The table lists the basal-plane Drude plasma energy, density of states near the Fermi level, basal-plane product of resistivity and mean free path and Fermi velocity of 7 elemental crystals. All values were calculated with LDA in SIESTA.

| crystal | basal-plane Drude plasma energy (eV) | DOS within 0.2 eV of the Fermi level (states/eV per atom) | basal-plane product of resistivity and mean free path (×10⁻¹⁶ Ω m²) | mean Fermi velocity (×10⁵ m/s) |
|---|---|---|---|---|
| Tl (hcp) | 7.454 | 0.393 | 12.195 | 12.02 |
| Ag (hcp) | 9.359 | 0.269 | 7.694 | 13.68 |
| Bi (hcp) | 9.537 | 0.598 | 7.252 | 11.85 |
| Sn (I4_1/amd) | 9.543 | 0.462 | 7.766 | 13.06 |
| Si (I4_1/amd) | 10.542 | 0.352 | 6.135 | 12.57 |
| In (I4/mmm) | 11.215 | 0.438 | 6.482 | 15.40 |
| Al (I4_1/amd) | 12.124 | 0.488 | 5.098 | 13.83 |

Of all crystals listed, Al has the highest basal-plane Drude plasma energy (12.124 eV). Tl has the lowest basal-plane Drude plasma energy (7.454 eV). There is an inverse tendency between basal-plane product of resistivity and mean free path and basal-plane Drude plasma energy. Crystals with a larger basal-plane product of resistivity and mean free path mostly show a lower basal-plane Drude plasma energy. Sn and Ag run against this trend. Sn has the larger basal-plane product of resistivity and mean free path (7.766 ×10⁻¹⁶ Ω m² against 7.694 ×10⁻¹⁶ Ω m²). Yet its basal-plane Drude plasma energy is higher, at 9.543 eV against 9.359 eV.